This entry gives net spin moment per atom and volume per atom for 8 crystals of space group P4/mmm that contain copper. The values come from PBEsol calculations in GPAW 26.7.0.

| crystal | net moment per atom (μB) | volume per atom (Å³) |
|---|---|---|
| Ni4Cu5Pt | 0.1 | 11.39 |
| NiCu | 0.2 | 10.85 |
| Ti2CoCu | 0.1 | 13.27 |
| Sc2V2CoCu | 0.1 | 14.91 |
| CoCu9Pt2 | 0.1 | 12.02 |
| Al3CoCu2 | 0.1 | 12.40 |
| Al2CoCu | 0.1 | 12.12 |
| Mn3Cu5Ag2 | 1.1 | 13.21 |

No clear trend connects net spin moment per atom with volume per atom for these crystals. Crystals that contain cobalt number 5. On average their volume per atom is 12.94 Å³. For the remaining crystals it is 11.82 Å³. The largest volume per atom is that of Sc2V2CoCu, at 14.91 Å³. The smallest volume per atom is that of NiCu, at 10.85 Å³.